**Crystals of space group Pmm2: volume per atom and density**

Using UPET with PET-MAD-S 1.6, the volume per atom and density were calculated for 9 crystals of space group Pmm2, and the results are collected in the table below.

```
crystal      volume per atom (Å³)  density (g/cm³)
Ba2MgInGe2                  31.26            4.950
Mg2Zn2Te3S                  28.27            4.364
Mg3ZnSeS3                   22.69            2.867
Si11Sn                      21.20            2.791
In4SbN3                     19.00            6.806
GaAgSO                      17.22            5.440
Ti5W3Si6Ge2                 14.97            7.656
CoCu5Sn2                    13.61            9.365
BaSrHfTiO6                  13.41            6.776
```

On the whole, the volume per atom tends to be smaller where the density is higher. An exception is Ba2MgInGe2: its density is higher than that of Si11Sn (4.950 g/cm³ against 2.791 g/cm³), yet its volume per atom is larger (31.26 Å³ against 21.20 Å³). Ba2MgInGe2 is denser than Si11Sn even though each atom occupies more space in Ba2MgInGe2. This follows from the heavier atoms of Ba2MgInGe2, with a mean mass of 93 u against 36 u, since density is mean atomic mass over volume per atom. Taking only the 3 crystals that contain magnesium, the mean density comes out as 4.060 g/cm³, compared with 6.472 g/cm³ for the remaining ones.